Computed volume per atom, formation energy and density for crystals that contain tin

The following table gives calculated values of volume per atom, formation energy and density for 12 crystals that contain tin. The calculations were carried out in CP2K at the LDA level. No calculation was needed for the mean atomic mass, which is obtained directly from the chemical formula.

\begin{tabular}{lrrrrr}
\hline
crystal & structure & volume per atom (Å³) & mean atomic mass (u) & formation energy (eV/atom) & density (g/cm³) \\
\hline
Al2SnPbO6 & R3 & 10.583 & 47.6 & -2.3350 & 7.5 \\
SnPbSeS & Pmm2 & 25.470 & 109.2 & -0.4835 & 7.1 \\
SnAs & rock salt & 22.732 & 96.8 & -0.0619 & 7.1 \\
Ge5Sn & I-4m2 & 23.604 & 80.3 & 0.0385 & 5.6 \\
Si5Ge6Sn & Pmm2 & 21.551 & 57.9 & 0.0451 & 4.5 \\
Si7Sn & Cm & 20.988 & 39.4 & 0.0841 & 3.1 \\
Si3Ge6SnPb2 & Cm & 24.230 & 87.8 & 0.1404 & 6.0 \\
Si9Sn7 & R3m & 25.000 & 67.7 & 0.1473 & 4.5 \\
Si3Ge2SnC2 & Pm & 15.069 & 46.5 & 0.2540 & 5.1 \\
Si8SnC & R3m & 18.718 & 35.5 & 0.2987 & 3.2 \\
Si2SnC3 & Imm2 & 13.673 & 35.2 & 0.6281 & 4.3 \\
Si3Sn4C9 & P3m1 & 12.477 & 41.7 & 0.9879 & 5.5 \\
\hline
\end{tabular}

The formation energy of Si3Sn4C9, 0.9879 eV/atom, is the highest in the set, whereas that of Al2SnPbO6, -2.3350 eV/atom, is the lowest. As a rule, though not without exceptions, the crystals with a higher mean atomic mass are those with a lower formation energy. An exception to the trend appears when Si3Ge6SnPb2 is compared with Al2SnPbO6. The mean atomic mass of Si3Ge6SnPb2, 87.8 u, is higher than that of Al2SnPbO6, 47.6 u, and still its formation energy is higher, 0.1404 eV/atom against -2.3350 eV/atom. Averaged over the 3 crystals that contain lead, the formation energy comes to -0.8927 eV/atom, compared with 0.2691 eV/atom for the others.

As a rule, LDA yields slightly smaller volumes than measurement, which leads to slightly high densities.